A table of density, formation energy and lattice parameter a for crystals with the rock-salt structure

Here we summarize LDA calculations in CP2K of the density, formation energy and lattice parameter a for 11 crystals with the rock-salt structure. Only the mean atomic mass is not a calculated result. It is obtained from the chemical formula.

```
crystal  density (g/cm³)  formation energy (eV/atom)  mean atomic mass (u)   a (Å)
NiI                  8.1                       0.078                    93  5.3311
PbS                  8.1                      -0.617                   120  5.8086
CuSe                 7.5                      -0.100                    71  5.0245
GaSe                 6.3                      -0.414                    74  5.3929
NiS                  6.2                      -0.400                    45  4.6013
YN                   6.1                      -2.165                    51  4.8165
ScTe                 6.0                      -1.248                    86  5.7552
YAs                  5.9                      -1.661                    82  5.6916
NiSi                 5.8                       0.032                    43  4.6329
YP                   4.7                      -1.751                    60  5.5496
TiP                  4.5                      -1.250                    39  4.8886
```

As a rule, the lattice parameter a is larger where the mean atomic mass is higher, with some exceptions. Compare NiI and YAs. The mean atomic mass is higher for NiI (93 u against 82 u), but the lattice parameter a of NiI is smaller (5.3311 Å against 5.6916 Å), contrary to the trend. The 3 crystals that contain nickel have a mean lattice parameter a of 4.8551 Å, and the others one of 5.3659 Å.